### Effective electron mass and formation energy of crystals that contain nitrogen

Each of the 18 crystals that contain nitrogen in this table has its effective electron mass and formation energy given, calculated with PBEsol in the unnamed code.

| crystal | structure | electron mass (mₑ) | formation energy (eV/atom) |
|---|---|---|---|
| Ga3In2N5 | I-4m2 | 0.07 | −0.3006 |
| Ga6AsN5 | P31m | 0.12 | −0.3993 |
| AlGa3In2N6 | P31m | 0.14 | −0.5016 |
| SiSn5N8 | Pm | 0.16 | 0.0504 |
| Al2Ga3InN6 | P3m1 | 0.20 | −0.7274 |
| SiGe3Sn2N8 | Pm | 0.23 | −0.1027 |
| Sc2In2BN5 | Cm | 0.25 | −0.6741 |
| YSc2InN4 | I4/mmm | 0.30 | −1.3665 |
| Y2ScInN4 | R3m | 0.37 | −1.3613 |
| MgSiN2 | I-42d | 0.42 | −1.2487 |
| Si2GeN4 | P2_1/m | 0.42 | −0.8579 |
| NaLiH4N2 | Fdd2 | 0.45 | −0.4636 |
| Ta2Zn3CdN6 | C2 | 0.45 | −0.3985 |
| Si5GeN8 | I-4 | 0.66 | −0.9605 |
| ZnCdC2N4 | P-3m1 | 0.70 | 0.0391 |
| La2Sc2Ga2InN7 | Imm2 | 0.91 | −0.8402 |
| CdHgC2N4 | P-3m1 | 0.97 | 0.2767 |
| TiSi4GeN8 | Pm | 1.40 | −1.0324 |

The formation energy and the effective electron mass vary here without any clear connection. The effective electron mass ranges from 0.07 mₑ for Ga3In2N5 up to 1.40 mₑ for TiSi4GeN8.